## Computed density of states near the Fermi level and surface energy for films with (100) faces that contain ruthenium

The table we put together listed the density of states near the Fermi level and surface energy of 8 films with (100) faces that contain ruthenium, all calculated with PBE in VASP 6.6.1.

\begin{tabular}{lrrrr}
\hline
crystal & crystal structure & film & DOS within 0.2 eV of the Fermi level (states/eV per atom) & surface energy (J/m²) \\
\hline
RuCS(100) & Pmn2\_1 & 4.3 Å & 0.5 & 0.914 \\
Ru2SbP(100) & Pmn2\_1 & 6.3 Å & 0.6 & 1.176 \\
Ni2RuSi6(100) & I4/mmm & 7.8 Å & 0.4 & 1.246 \\
Al4CuRu(100) & P4/nmm & 6.2 Å & 0.5 & 1.315 \\
NiRuSiSn(100) & Pmn2\_1 & 7.4 Å & 0.5 & 1.625 \\
Fe2Ru(100) & Fmmm & 7.2 Å & 1.4 & 2.515 \\
RuWN(100) & P4/nmm & 7.1 Å & 0.7 & 2.597 \\
IrRu2(100) & Immm & 8.1 Å & 1.4 & 2.947 \\
\hline
\end{tabular}

There was a rough trend: a higher density of states near the Fermi level tended to come with a higher surface energy. RuCS(100) and Ni2RuSi6(100) were among the cases that broke the trend. With 0.5 states/eV per atom, RuCS(100) had a density of states near the Fermi level that was higher than the 0.4 states/eV per atom of Ni2RuSi6(100), and still its surface energy of 0.914 J/m² was lower than the 1.246 J/m² of Ni2RuSi6(100). We saw the same thing again with Ru2SbP(100) and Al4CuRu(100). Of the two, Ru2SbP(100) had the higher density of states near the Fermi level (0.6 states/eV per atom versus 0.5 states/eV per atom), and still it had the lower surface energy, 1.176 J/m² versus 1.315 J/m².